**Table of bulk modulus and elastic constant C33 for crystals that contain arsenic**

The table lists the bulk modulus and elastic constant C33 of 11 crystals that contain arsenic. All values were calculated with r2SCAN in the unnamed code.

```
crystal             bulk modulus (GPa)  C33 (GPa)
GaInAs2 (P-4m2)                   64.0      99.04
Ga2SbAs (P-4m2)                   61.4      99.83
Al2BiAs (P3m1)                    55.6     123.09
Al2AsP (P-4m2)                    83.0     126.30
GaAlAs2 (P4/mmm)                  86.2     148.28
AlGa5SbAs5 (P3m1)                 68.5     157.01
AlGaBAs3 (P3m1)                   84.7     205.99
AlB2Sb2As (P3m1)                  89.9     213.29
Li5TiAs2N (P4/mmm)                65.9     224.83
NbAs (I4_1md)                    171.5     237.19
Al5AsN4 (I-4)                    166.8     259.30
```

The table shows a trend. Where the elastic constant C33 is higher, the bulk modulus is mostly higher. Compare Li5TiAs2N and GaAlAs2. Li5TiAs2N has the higher elastic constant C33, 224.83 GPa against 148.28 GPa. But its bulk modulus is lower, 65.9 GPa against 86.2 GPa. This also happens for Al2BiAs and GaInAs2. Al2BiAs has a higher elastic constant C33 than GaInAs2 (123.09 GPa vs. 99.04 GPa). Its bulk modulus is still lower than that of GaInAs2 (55.6 GPa vs. 64.0 GPa). The highest bulk modulus belongs to NbAs (171.5 GPa). The lowest bulk modulus belongs to Al2BiAs (55.6 GPa).